Calculations with PBEsol in GPAW were carried out for 12 crystals that contain copper. The table gives the resulting formation energy, net spin moment per atom and density of states near the Fermi level.

| crystal | formation energy (eV/atom) | net moment per atom (μB) | DOS within 0.2 eV of the Fermi level (states/eV per atom) |
|---|---|---|---|
| CrCo2CuO4 (C2/m) | -0.86 | 0.525 | 0.2 |
| CuSnO3 (C2/m) | -1.13 | 0.200 | 0.3 |
| CoCu2SnS4 (I-42m) | -0.34 | 0.327 | 0.5 |
| AlCo3Cu4 (P3m1) | 0.08 | 0.598 | 0.6 |
| MgCuO2 (Pmc2_1) | -1.45 | 0.250 | 0.6 |
| Fe2Cu2AsP (P4mm) | -0.05 | 0.044 | 0.7 |
| Co3Ni3Cu2 (Pmm2) | 0.08 | 0.822 | 1.1 |
| Co5NiCu2 (P4/mmm) | 0.10 | 1.076 | 1.1 |
| Fe3Cu (Cmmm) | 0.15 | 1.630 | 1.1 |
| CoNiCu (Imm2) | 0.09 | 0.763 | 1.2 |
| CoCuRu2 (Pmm2) | 0.24 | 0.411 | 1.2 |
| CoNi2Cu2Rh (Pmm2) | 0.10 | 0.606 | 1.2 |

The largest net spin moment per atom in the table belongs to Fe3Cu (1.630 μB), the smallest to Fe2Cu2AsP (0.044 μB). In general, the formation energy is higher where the net spin moment per atom is larger, with some exceptions. One departure from the trend concerns Co3Ni3Cu2 and CoCuRu2. With a net spin moment per atom of 0.822 μB, Co3Ni3Cu2 lies above CoCuRu2 at 0.411 μB, but its formation energy, 0.08 eV/atom, is lower than that of CoCuRu2, 0.24 eV/atom. Whether all of these crystals can actually be prepared is not determined by the calculations, and several of them exist only on paper.